### Crystals that contain cobalt, calculated density, Debye temperature and longitudinal speed of sound

19 crystals that contain cobalt. Columns: density, Debye temperature and longitudinal speed of sound. Values calculated with PET-OMat-S, run in UPET 0.3.1.

| crystal | structure | density (g/cm³) | elastic Debye temperature (K) | longitudinal speed of sound (km/s) |
|---|---|---|---|---|
| CoCuSe2 | P3m1 | 5.793 | 163.33 | 3.49 |
| La2In8Co | P4/mmm | 7.491 | 228.33 | 3.60 |
| La3CoBr3 | Pm-3m | 5.429 | 219.87 | 3.76 |
| In3CoNi2 | Cmmm | 8.243 | 305.88 | 4.48 |
| CoPtSiGe | Pmm2 | 10.597 | 318.45 | 4.83 |
| Co2CuPt | Pmmm | 12.531 | 366.38 | 4.84 |
| Co2CuAg | P2/m | 9.293 | 347.56 | 4.86 |
| Fe6CoPt | P4/mmm | 9.910 | 387.06 | 5.13 |
| Co2NiIr | P2_1/m | 12.835 | 422.12 | 5.20 |
| Co6Ag | P-3m1 | 9.190 | 397.44 | 5.29 |
| CoNiCu2 | P3m1 | 9.020 | 400.72 | 5.32 |
| CoNi2W2Si4 | P3m1 | 8.547 | 341.05 | 5.36 |
| MnAl5Co2PtIr | Pm | 9.012 | 432.24 | 5.62 |
| CoIrSi2 | Pmc2_1 | 9.847 | 452.69 | 5.84 |
| MnFeCo2Ni4 | C2/m | 8.656 | 473.27 | 5.89 |
| CoNi2Mo2Si4 | P3m1 | 6.296 | 401.24 | 6.19 |
| TiNbCo4 | R-3m | 8.372 | 501.72 | 6.29 |
| Al2CoNi | Pmm2 | 5.746 | 481.47 | 6.32 |
| Li3Co2NiO6 | C2/m | 4.855 | 589.03 | 6.51 |

Of all entries, Li3Co2NiO6 has the highest longitudinal speed of sound and CoCuSe2 the lowest (6.51 km/s and 3.49 km/s). Where the Debye temperature is higher, the longitudinal speed of sound is mostly higher too. Exception: Fe6CoPt has the higher Debye temperature (387.06 K vs 341.05 K for CoNi2W2Si4), but its longitudinal speed of sound is lower (5.13 km/s vs 5.36 km/s).